## Densities of states near the Fermi level for a set of crystals of space group Pm-3

The following table gathers calculated densities of states near the Fermi level for 8 crystals of space group Pm-3. The calculations were performed in VASP at the SCAN level. Structural relaxation had been carried out in advance with PBE. The mean atomic mass depends only on the formula and is therefore not a calculated quantity.

| crystal | DOS within 0.2 eV of the Fermi level (states/eV per atom) | mean atomic mass (u) |
|---|---|---|
| AlMo6Si | 0.49 | 78.85 |
| AlGaMo6 | 0.46 | 84.05 |
| AlMo6Ge | 0.51 | 84.41 |
| Nb6AlSb | 1.32 | 88.27 |
| AlMo6Sn | 0.54 | 90.17 |
| Nb6SnPb | 1.30 | 110.42 |
| Mo6SnPb | 0.60 | 112.70 |
| Ta6SnPb | 1.08 | 176.45 |

On the whole, crystals with a higher density of states near the Fermi level also have a higher mean atomic mass, though the tendency is not without exceptions. Compare Nb6AlSb with Mo6SnPb: the density of states near the Fermi level is higher for Nb6AlSb (1.32 states/eV per atom, against 0.60 states/eV per atom), whereas the mean atomic mass is lower (88.27 u, against 112.70 u). No crystal in the table exceeds Nb6AlSb in density of states near the Fermi level (1.32 states/eV per atom), and none falls below AlGaMo6 (0.46 states/eV per atom). A steady rise in density of states near the Fermi level is seen in the series AlMo6Si 0.49 states/eV per atom, AlMo6Ge 0.51 states/eV per atom, AlMo6Sn 0.54 states/eV per atom, where only one element changes, moving down its group.